## Computed work function, mean nearest-neighbour distance and surface energy of films with (111) faces

The following table gives the work function, mean nearest-neighbour distance and surface energy for 16 films with (111) faces. These values come from PBEsol calculations carried out in GPAW.

| crystal | crystal structure | film | work function (eV) | mean nearest-neighbour distance (Å) | surface energy (J/m²) |
|---|---|---|---|---|---|
| Rb2WCl6(111) | Fm-3m | 22.7 Å | 4.00 | 2.602 | 0.080 |
| LiGa3(111) | Cu3Au type | 7.0 Å | 4.02 | 2.839 | 0.627 |
| In2Au(111) | antifluorite | 11.3 Å | 4.14 | 2.831 | 0.689 |
| Au(111) | fcc | 14.2 Å | 5.32 | 2.899 | 0.993 |
| Al3Co(111) | Cu3Au type | 6.5 Å | 4.42 | 2.582 | 1.046 |
| NiAu3(111) | Cu3Au type | 9.2 Å | 5.35 | 2.732 | 1.143 |
| CoCu2(111) | fluorite | 15.6 Å | 4.92 | 2.331 | 1.208 |
| Sc3Sn(111) | Cu3Au type | 10.3 Å | 3.75 | 3.124 | 1.216 |
| NiSi2(111) | fluorite | 6.2 Å | 4.56 | 2.309 | 1.252 |
| Ni(111) | fcc | 8.0 Å | 5.24 | 2.431 | 2.298 |
| Rh(111) | fcc | 8.8 Å | 5.29 | 2.653 | 2.429 |
| Ta3Cu(111) | Cu3Au type | 4.6 Å | 4.59 | 2.721 | 2.523 |
| Fe3Ni(111) | Cu3Au type | 8.0 Å | 5.12 | 2.467 | 2.559 |
| Ru(111) | fcc | 6.5 Å | 5.19 | 2.603 | 2.658 |
| Ta(111) | bcc | 5.7 Å | 3.74 | 2.672 | 2.986 |
| TaCo3(111) | Cu3Au type | 4.1 Å | 4.86 | 2.430 | 3.004 |

In this table, the work function and the surface energy vary largely independently of each other. The work function of Au(111) (5.32 eV) is close to that of Rh(111) (5.29 eV), whereas their surface energy differs clearly, 0.993 J/m² compared with 2.429 J/m².